Listed below are 6 crystals that contain osmium together with their density and mean nearest-neighbour distance, as calculated with vdW-DF-C09 in SIESTA. The mean atomic mass is not a result of the calculations. It follows directly from the chemical formula.

| crystal | structure | density (g/cm³) | mean nearest-neighbour distance (Å) | mean atomic mass (u) |
|---|---|---|---|---|
| AlOs | CsCl type | 13.3 | 2.603 | 108.6 |
| Al4NiOs3 | Im-3m | 11.5 | 2.583 | 92.2 |
| Al2NiOs | P4/mmm | 9.8 | 2.555 | 75.7 |
| Al4Ni3Os | Im-3m | 7.9 | 2.528 | 59.3 |
| Sr2OsS2O2 | Imm2 | 6.1 | 2.294 | 65.9 |
| OsO2 | rutile | 11.6 | 1.949 | 74.1 |

As a rule, crystals with a larger mean nearest-neighbour distance also tend to have a higher mean atomic mass, though the tendency is not strict. One exception is Al4Ni3Os: its mean nearest-neighbour distance of 2.528 Å is larger than that of OsO2 (1.949 Å), but its mean atomic mass, 59.3 u, is lower than the 74.1 u of OsO2.